**Crystals of space group I-4m2: maximum atomic spin moment and mean nearest-neighbour distance**

For 6 crystals of space group I-4m2, the maximum atomic spin moment and mean nearest-neighbour distance were calculated with r2SCAN using the unnamed code. The results are given in the table.

| crystal | max. spin moment of an atom (μB) | mean nearest-neighbour distance (Å) |
|---|---|---|
| MnAuSb | 4.360 | 2.78 |
| ZrVN2Cl | 1.427 | 2.06 |
| MnS | 4.128 | 2.40 |
| TiVO4 | 0.844 | 1.91 |
| SrVNiAs2 | 1.547 | 2.59 |
| NbRuO4 | 0.631 | 2.00 |

For most pairs of crystals in the table, the one with the larger maximum atomic spin moment also has the larger mean nearest-neighbour distance. An exception is MnS: its maximum atomic spin moment is larger than that of SrVNiAs2 (4.128 μB against 1.547 μB), yet its mean nearest-neighbour distance is smaller (2.40 Å against 2.59 Å).